# A look at crystals of three elements through their elastic constant C44, shear modulus and elastic constant C13

None of the numbers in this table were measured. They are the elastic constant C44, shear modulus and elastic constant C13 of 16 crystals of three elements, computed with rigid-ion Morse in LAMMPS. Only the mean atomic mass does not come from the calculations, since it is determined by the formula.

\begin{tabular}{lrrrrr}
\hline
crystal & structure & C44 (GPa) & shear modulus (GPa) & mean atomic mass (u) & C13 (GPa) \\
\hline
Sr4CaO5 & I4/m & 30.85 & 45 & 47.06 & 31.17 \\
Mg2Ge3O8 & P6\_3mc & 36.37 & 67 & 30.35 & 96.34 \\
CaZn5O6 & P31m & 36.79 & 31 & 38.58 & 111.58 \\
SrCaO2 & P-6m2 & 43.31 & 46 & 39.92 & 46.23 \\
Ca3MgO4 & P4/mmm & 52.07 & 70 & 26.07 & 53.87 \\
ZnGeO3 & R-3 & 56.96 & 88 & 37.20 & 88.72 \\
MgZnO2 & I-42d & 63.28 & 34 & 30.42 & 127.08 \\
MgZn4O5 & I-4m2 & 66.08 & 36 & 36.58 & 135.41 \\
SrZn3O4 & R-3m & 84.63 & 73 & 43.47 & 86.53 \\
MnSnO3 & R3c & 99.31 & 90 & 44.33 & 114.78 \\
Mg4ZnO5 & R-3m & 99.94 & 103 & 24.26 & 100.00 \\
MgZn4O5 & R-3m & 106.08 & 111 & 36.58 & 106.14 \\
CoNi5O6 & P-3m1 & 109.66 & 112 & 37.37 & 110.47 \\
MgZn3O4 & P4/mmm & 118.46 & 110 & 35.56 & 118.47 \\
SiGeO4 & P-42\_1m & 151.33 & 157 & 27.45 & 209.96 \\
Zr3GeO8 & R-3m & 233.95 & 130 & 39.52 & 236.22 \\
\hline
\end{tabular}

As a rule of thumb, the elastic constant C44 follows the elastic constant C13 here. A crystal whose elastic constant C13 is higher mostly has an elastic constant C44 that is higher. The tendency does not hold everywhere. Compared with SrZn3O4, CaZn5O6 has a higher elastic constant C13 (111.58 GPa against 86.53 GPa) but a lower elastic constant C44 (36.79 GPa against 84.63 GPa). Of all the crystals in the table, Zr3GeO8 has the highest elastic constant C13, at 236.22 GPa, and Sr4CaO5 has the lowest, at 31.17 GPa.